We start with a table of 9 crystals of space group R-3m. Its columns show the Debye temperature and elastic constant C13, each calculated with SevenNet at the SevenNet-l3i5 level.

```json
[
  {"crystal": "ZrHf", "elastic Debye temperature (K)": 183.09, "C13 (GPa)": 86},
  {"crystal": "Ti2Al3", "elastic Debye temperature (K)": 246.53, "C13 (GPa)": 63},
  {"crystal": "Al2Cu3Ru3", "elastic Debye temperature (K)": 257.95, "C13 (GPa)": 102},
  {"crystal": "Al4NiRu", "elastic Debye temperature (K)": 268.17, "C13 (GPa)": 85},
  {"crystal": "LaTaS2O2", "elastic Debye temperature (K)": 315.72, "C13 (GPa)": 96},
  {"crystal": "Ta5Al2C3", "elastic Debye temperature (K)": 353.57, "C13 (GPa)": 150},
  {"crystal": "Nb3N2", "elastic Debye temperature (K)": 413.00, "C13 (GPa)": 167},
  {"crystal": "Hf4TiN5", "elastic Debye temperature (K)": 460.76, "C13 (GPa)": 196},
  {"crystal": "MgGeO2", "elastic Debye temperature (K)": 521.27, "C13 (GPa)": 168}
]
```

The elastic constant C13 ranges from 63 GPa for Ti2Al3 up to 196 GPa for Hf4TiN5. Broadly speaking, where the elastic constant C13 is higher, the Debye temperature is higher as well. Compare ZrHf with Ti2Al3. Although ZrHf has the higher elastic constant C13 of the two (86 GPa and 63 GPa), its Debye temperature of 183.09 K is lower than the 246.53 K of Ti2Al3.